For 13 crystals that contain cobalt, the net spin moment per atom and formation energy were calculated with PBE, using the unnamed plane-wave code, and are collected in the table that follows.

| crystal | net moment per atom (μB) | formation energy (eV/atom) |
|---|---|---|
| Li4Co3RuO8 (R-3m) | 0.06 | -1.39 |
| Al6CoPt5 (Cmmm) | 0.07 | -0.86 |
| V4Co2Ni2Si3Ge (Fmm2) | 0.14 | -0.40 |
| ZnCoNiO4 (Imma) | 0.14 | -1.09 |
| La4CoPdO8 (C2/m) | 0.16 | -2.48 |
| CoNiF4 (Cmmm) | 0.17 | -1.71 |
| Li4VMnCo2P4 (I-42m) | 0.18 | -0.68 |
| CoIr3C (P4/mmm) | 0.44 | 0.47 |
| CoAu3 (Cu3Au type) | 0.46 | 0.23 |
| Co2NiCu3Ir2 (P1) | 0.55 | 0.12 |
| MnCo2Ni2CuPt2 (P4/mmm) | 1.04 | -0.03 |
| MnCo6Ni5 (P3m1) | 1.13 | 0.01 |
| FeCo6Pt7 (P4/mmm) | 1.23 | -0.10 |

A general tendency may be observed here: the higher the formation energy, the larger, as a rule, the net spin moment per atom. The tendency does not hold in every case. Compare CoIr3C and FeCo6Pt7: the former has the higher formation energy (0.47 eV/atom against -0.10 eV/atom), but its net spin moment per atom is smaller (0.44 μB against 1.23 μB).

Among these crystals, CoIr3C has the highest formation energy and La4CoPdO8 the lowest. Averaged over the 3 crystals that contain oxygen, the formation energy is -1.65 eV/atom. For the remaining crystals the mean is -0.29 eV/atom.